Maximum atomic spin moments of crystals of the NiAs type

We calculated the maximum atomic spin moments for 6 crystals of the NiAs type, using PBEsol in SIESTA, and collected the results in the table that follows. Keep in mind that the mean atomic mass is fixed by the formula and isn't calculated.

<table>
<tr><th>crystal</th><th>max. spin moment of an atom (μB)</th><th>mean atomic mass (u)</th></tr>
<tr><td>MnTe</td><td>3.79</td><td>91.27</td></tr>
<tr><td>MnSb</td><td>3.13</td><td>88.35</td></tr>
<tr><td>FePd</td><td>2.91</td><td>81.13</td></tr>
<tr><td>FeSe</td><td>2.43</td><td>67.41</td></tr>
<tr><td>FeAs</td><td>1.03</td><td>65.38</td></tr>
<tr><td>TiCu</td><td>0.56</td><td>55.71</td></tr>
</table>

Every crystal holds the same place whether you rank by maximum atomic spin moment or by mean atomic mass. If you run down the column, MnTe has the largest maximum atomic spin moment at 3.79 μB, and TiCu has the smallest at 0.56 μB.